### A look at lattice parameter a and formation energy in crystals of space group P6_3/mcm that contain germanium

For 7 crystals of space group P6_3/mcm that contain germanium, we calculated the lattice parameter a and formation energy. The calculations used PBE and were carried out in VASP. Unlike the other columns, the mean atomic mass is not a calculated value. It is read off the formula.

| crystal | a (Å) | mean atomic mass (u) | formation energy (eV/atom) |
|---|---|---|---|
| V3Fe2Ge3C | 7.154 | 54.94 | -0.309 |
| La5CoGe3 | 9.035 | 107.93 | -0.584 |
| Cr3Mo2Ge3C | 7.278 | 64.20 | 0.036 |
| Cr5CuGe3 | 7.407 | 60.16 | 0.097 |
| Zr3V2Ge3 | 7.804 | 74.18 | -0.662 |
| V5Ge3B | 7.351 | 53.71 | -0.459 |
| Ti3V2Ge3 | 7.465 | 57.92 | -0.611 |

At the top of the lattice parameter a scale sits La5CoGe3, with 9.035 Å. At the bottom sits V3Fe2Ge3C, with 7.154 Å. Look down the table, and a pattern appears. A larger lattice parameter a generally goes with a higher mean atomic mass. Compare Ti3V2Ge3 with Cr3Mo2Ge3C. The lattice parameter a is 7.465 Å for Ti3V2Ge3 and 7.278 Å for Cr3Mo2Ge3C. The mean atomic mass is 57.92 u for Ti3V2Ge3 and 64.20 u for Cr3Mo2Ge3C. So Ti3V2Ge3 has the larger lattice parameter a but the lower mean atomic mass.